## Summary of shear modulus and density across crystals that contain iron

This table holds shear modulus and density of 10 crystals that contain iron, each computed with MEAM using LAMMPS 22 Jul 2025.

\begin{tabular}{lrrr}
\hline
crystal & structure & shear modulus (GPa) & density (g/cm³) \\
\hline
FeCo3 & P-3m1 & 79.05 & 8.6 \\
Fe3CoNi8 & Pmmm & 92.84 & 8.6 \\
MnFeCo3Ni3 & R-3m & 82.55 & 8.6 \\
Fe2Co3Ni3 & P-4m2 & 84.11 & 8.5 \\
Fe2Co2Ni & R3m & 68.72 & 8.4 \\
Fe3Ni5 & Pmm2 & 73.27 & 8.4 \\
MnFeNi2 & Pmmm & 69.28 & 8.2 \\
FeCo & CsCl type & 83.08 & 8.2 \\
MnFe7 & P2/m & 82.98 & 7.8 \\
Cr2Fe2Ni & Fmm2 & 85.44 & 7.8 \\
\hline
\end{tabular}

This table shows no consistent relation between the density and the shear modulus. The shear modulus spans 68.72 GPa (Fe2Co2Ni) to 92.84 GPa (Fe3CoNi8).